We ran RPBE calculations in SIESTA on 9 crystals of space group Imm2 that contain nitrogen, and what you see in the table are the resulting lattice parameter b and density. You get the mean atomic mass straight from the formula, so it isn't a calculated result.

| crystal | b (Å) | mean atomic mass (u) | density (g/cm³) |
|---|---|---|---|
| TaNbN2 | 5.81 | 75 | 11.3 |
| VWN2 | 5.55 | 66 | 11.2 |
| Zr3HfTiN5 | 4.56 | 57 | 8.0 |
| VMoN2 | 5.52 | 44 | 7.6 |
| ZrHfTi3N5 | 4.43 | 48 | 7.4 |
| ZrTiNbN3 | 4.46 | 46 | 6.8 |
| AlGaInN3 | 4.45 | 42 | 6.5 |
| YAlGaN3 | 4.66 | 38 | 5.5 |
| ScAlGaN3 | 4.41 | 31 | 5.0 |

Among these crystals, TaNbN2 has the largest lattice parameter b, 5.81 Å, while ScAlGaN3 has the smallest, 4.41 Å. A crystal with a larger lattice parameter b here usually also has a higher density, though it isn't a strict rule.

Not every crystal fits, though. YAlGaN3 has a lattice parameter b of 4.66 Å against 4.43 Å for ZrHfTi3N5, but its density, at 5.5 g/cm³, is lower than the 7.4 g/cm³ of ZrHfTi3N5. Averaged over the 3 crystals that contain zirconium, the lattice parameter b is 4.48 Å, while the others come to 5.07 Å. For VWN2 and VMoN2 the lattice parameter b hardly differs (5.55 Å and 5.52 Å), while the density clearly does (11.2 g/cm³ and 7.6 g/cm³).